Computed values of density of states near the Fermi level and work function, films with (010) faces

This table holds the calculated density of states near the Fermi level and work function of 14 films with (010) faces. The calculations were done in VASP at the PW91 level. The atomic positions and cell shapes were relaxed with PBEsol first.

```
crystal           crystal structure                     film  DOS within 0.2 eV of the Fermi level (states/eV per atom)  work function (eV)
CoNi2Pt2(010)                  Imm2                    7.2 Å                                                      1.424                5.21
Pd3P(010)                      Pnma                    7.4 Å                                                      0.368                4.75
CoPtSi2(010)                 Pmc2_1                   11.8 Å                                                      0.310                4.75
Ni2Pd3PtSi3(010)               Amm2                   21.1 Å                                                      0.263                4.74
NbIrSi(010)                    Pnma                    7.6 Å                                                      0.785                4.73
TiTaSi4(010)                   Amm2                    5.3 Å                                                      0.647                4.66
TaNb(010)                         –  14 Å, Nb at the surface                                                      1.294                4.65
Ta3Nb2V(010)                      –   14 Å, V at the surface                                                      1.497                4.50
TiNbSi4(010)                 P2_1/m                    7.1 Å                                                      0.421                4.41
TaWSi4(010)                    Cmmm                   11.9 Å                                                      0.408                4.32
WMoSi3Ge(010)                  Amm2                    6.8 Å                                                      0.663                4.30
TiNbGe2(010)                   Cmmm                    4.7 Å                                                      0.692                3.78
ZrTiSi2(010)                 Pmc2_1                   15.4 Å                                                      0.633                3.76
TiSi(010)                      Cmmm                    8.3 Å                                                      0.846                3.61
```

Looking at the density of states near the Fermi level column, the values range from 0.263 states/eV per atom for Ni2Pd3PtSi3(010) up to 1.497 states/eV per atom for Ta3Nb2V(010). The work function does not follow the density of states near the Fermi level in any clear way in this set. If you take only the 9 crystals that contain silicon, the mean density of states near the Fermi level is 0.553 states/eV per atom, compared with 1.055 states/eV per atom for the rest.